### Single layers: ionisation energy, electron affinity and band gap

For 13 single layers, the ionisation energy, electron affinity and band gap given here were calculated with WC, using Quantum ESPRESSO 7.5. The calculations start from structures that had been relaxed beforehand with PBE.

```
crystal,ionisation energy (eV),electron affinity (eV),band gap (eV)
CoCl2,6.2,6.1,0.148
TiSn2S6,6.4,5.9,0.528
CrCl3,6.6,5.0,1.663
Bi3AsTe3Se3,5.4,4.8,0.583
CrI2Cl,5.9,4.7,1.161
PtSe2,5.8,4.4,1.363
PtTe2,4.8,4.1,0.744
MoSe2,5.4,4.0,1.460
As2Se3,5.5,3.8,1.736
As2S3,6.0,3.8,2.237
GeTe,4.3,3.5,0.824
GeS,5.1,3.5,1.664
PbO,4.5,2.0,2.517
```

Where the electron affinity is larger, the band gap is mostly smaller. Not every pair follows the pattern. For CrCl3 and PtTe2, the electron affinities are 5.0 eV and 4.1 eV, so CrCl3 has the larger electron affinity, yet the band gaps are 1.663 eV and 0.744 eV, and the band gap of CrCl3 is the larger one. PbO shows the largest band gap in the table (2.517 eV), while the smallest belongs to CoCl2 (0.148 eV).